For 15 point defects in crystals that contain indium, distance to the site's neighbours and maximum gap near the Fermi level were calculated with r2SCAN+D3(BJ), using GPAW 26.7.0.

```
crystal      crystal structure                                           defect  mean distance to neighbours (Å)  max. gap near the Fermi level (eV)
InSe                       R3m                       Pb-doped, cell of 28 atoms                            2.859                                0.27
Ga3InSe3S                 P3m1                       Sn-doped, cell of 32 atoms                            2.658                                0.37
AlInAs2                  P-4m2                                           25% Si                            2.527                                0.48
GaInSe2                 P6_3mc  25% P, −1.5% biaxial strain in the (0001) plane                            2.301                                0.49
GaInS2                  P6_3mc                                         12.5% Pb                            2.735                                0.50
GaInTe2                   P3m1                                         5.56% Br                            2.853                                0.50
In8Se7S                     Pm                                         12.5% Cd                            2.640                                0.53
Ga3InTe2Se2               P3m1                       As-doped, cell of 32 atoms                            2.459                                0.60
InTe                         –                                    25% Pb, sheet                            3.005                                0.67
GaInTeSe                   R3m                       Bi-doped, cell of 28 atoms                            2.682                                0.67
In2SeS                   P-6m2                                           25% Cd                            2.537                                0.78
GaIn3Se2S2                  Pm                                           25% Br                            2.853                                0.92
Ga2InSe3                  P3m1                        I-doped, cell of 36 atoms                            2.819                                0.93
AlIn2AsP2                 P3m1                        S-doped, cell of 24 atoms                            2.562                                1.23
Al2InAs3                  C222                       Ge-doped, cell of 24 atoms                            2.502                                1.35
```

Ge-doped Al2InAs3 has the largest maximum gap near the Fermi level in the table, 1.35 eV, and Pb-doped InSe the smallest, 0.27 eV. No clear trend links the distance to the site's neighbours to the maximum gap near the Fermi level in these crystals. Averaged over the 3 crystals that contain aluminium, the maximum gap near the Fermi level is 1.02 eV. The remaining crystals average 0.60 eV.